Every value in the table below is a calculated one: UPET was used with PET-OMAD-S to obtain the maximum shift of a host atom and outward shift of the neighbours of 19 point defects in crystals that contain germanium.

| crystal | crystal structure | defect | max. shift of a host atom (Å) | mean outward shift of neighbours (Å) |
|---|---|---|---|---|
| Ge2Sn | P3m1 | Sn vacancy (site 2 of 2), cell of 23 atoms | 2.277 | -0.7 |
| GeSn | zinc blende | Sn vacancy, cell of 31 atoms | 0.636 | -0.6 |
| SiGeSn | P3m1 | Sn vacancy (next to 4 Ge), cell of 23 atoms | 0.580 | -0.6 |
| Si4GeSn5 | R3m | Si vacancy (next to 3 Ge and 1 Sn), cell of 29 atoms | 1.939 | -0.5 |
| Ge3Sn | P6_3mc | Ge vacancy (next to 1 Ge and 3 Sn), cell of 31 atoms | 0.436 | -0.4 |
| SiGe2Sn | Pmm2 | Si vacancy, cell of 31 atoms | 0.548 | -0.4 |
| Si5Ge6Sn | Pmm2 | Si vacancy (site 1 of 3), cell of 23 atoms | 1.087 | -0.4 |
| GeSn2C | R3m | Ge vacancy, cell of 27 atoms | 0.450 | -0.4 |
| Ta5Ge3 | I4/mcm | Ta vacancy (4-fold site), cell of 31 atoms | 0.218 | -0.2 |
| SiGe7Sn4 | P3m1 | Ge-on-Sn antisite (site 1 of 4), cell of 36 atoms | 0.181 | -0.1 |
| Si5GeSnC5 | P3m1 | C vacancy (site 3 of 5), cell of 35 atoms | 0.717 | -0.1 |
| Ge3TeSeS | P3m1 | S-on-Te antisite, cell of 24 atoms | 0.179 | -0.1 |
| Si3Ge3N8 | P-6 | Si-on-Ge antisite, cell of 28 atoms | 0.087 | -0.1 |
| MoSiGe | I4mm | Si vacancy, cell of 26 atoms | 0.188 | 0.0 |
| GeSn2Te2Se | P3m1 | Sn-on-Se antisite, cell of 24 atoms | 0.065 | 0.0 |
| SiGe3Sn2N8 | Cm | N vacancy (site 5 of 6), cell of 27 atoms | 0.351 | 0.0 |
| SiGe2C | P3m1 | Ge-on-Si antisite (next to 4 C), cell of 32 atoms | 0.080 | 0.1 |
| Si5GeSn2 | R3m | Sn-on-Ge antisite, cell of 32 atoms | 0.120 | 0.1 |
| Si2Ge3Sn | I-4m2 | Sn-on-Ge antisite (next to 2 Si and 2 Sn), cell of 30 atoms | 0.142 | 0.1 |

The maximum shift of a host atom ranges from 0.065 Å for the Sn-on-Se antisite in GeSn2Te2Se up to 2.277 Å for the Sn vacancy in Ge2Sn. As a rule, though not without exceptions, the crystals whose maximum shift of a host atom is larger have a smaller outward shift of the neighbours. The C vacancy in Si5GeSnC5 and the Ge vacancy in Ge3Sn are an example that does not fit. Although the maximum shift of a host atom of the C vacancy in Si5GeSnC5 is larger (0.717 Å, versus 0.436 Å for the Ge vacancy in Ge3Sn), its outward shift of the neighbours is larger (-0.1 Å, versus -0.4 Å).